For 19 crystals of space group Immm, the density of states near the Fermi level and lattice parameter b given below were calculated at the HSE06 level using the unnamed plane-wave code.

```
crystal,DOS within 0.2 eV of the Fermi level (states/eV per atom),b (Å)
PtRu2,0.575,3.772
PtRh2,1.142,3.827
Sr2MnO3,0.079,3.919
NbCu2,0.298,4.023
Au2Pt,0.283,4.062
TaAl2N3O,0.087,4.162
Ti2VC3,0.243,4.228
Ti2TaC3,0.202,4.362
TiMo3,0.448,4.367
HfTi2C3,0.100,4.441
WMo3,0.419,4.442
NbMo3,0.363,4.486
Nb2CoSi2,0.436,5.014
Nb2NiSi2,0.190,5.029
Nb2CuSi2,0.354,5.156
Nb2PtSi2,0.274,5.214
Sc2AlSi2,0.360,5.474
Hf2AlSi2,0.348,5.598
Zr2AlSi2,0.358,5.607
```

For these crystals, density of states near the Fermi level and lattice parameter b vary largely independently of one another. Averaged over the 4 crystals that contain platinum, the density of states near the Fermi level is 0.569 states/eV per atom. For the remaining crystals the mean is 0.286 states/eV per atom. The density of states near the Fermi level ranges from 0.079 states/eV per atom for Sr2MnO3 to 1.142 states/eV per atom for PtRh2.